The table lists shear modulus, longitudinal speed of sound and density for 14 crystals that contain indium. I calculated every value with PET-OMAD-S, running UPET.

```
crystal,structure,shear modulus (GPa),longitudinal speed of sound (km/s),density (g/cm³)
Al2Ga3InP6,Cm,40,5.9,3.70
InB7As3P5,Cm,92,7.6,4.30
Y3Sc2InP6,P3m1,44,5.8,4.44
GaIn5As2P4,P1,30,4.5,5.01
Sc3Al2InN6,P-1,135,8.6,5.11
Al2GaIn3Sb6,C2,23,3.8,5.24
In3P2N,I-4m2,35,4.9,5.36
AlIn5Sb4AsN,Pm,20,3.7,5.68
GaIn3AsN3,Cm,38,4.8,6.45
AlIn6N7,I-4m2,55,5.7,6.57
In2BBi2P,I-4m2,19,3.4,6.97
In3Ag3TeSe5,Cm,25,3.6,7.34
VInFe2,Heusler,79,5.9,9.03
InAg3Au3Sn,P-6m2,20,3.2,13.19
```

Crystals with a higher longitudinal speed of sound mostly have a higher shear modulus as well, though not in every case. Al2Ga3InP6 doesn't follow this. Its longitudinal speed of sound is higher than that of AlIn6N7 (5.9 km/s against 5.7 km/s), yet its shear modulus, 40 GPa, is lower than the 55 GPa of AlIn6N7. In terms of longitudinal speed of sound, the range runs from 3.2 km/s for InAg3Au3Sn up to 8.6 km/s for Sc3Al2InN6.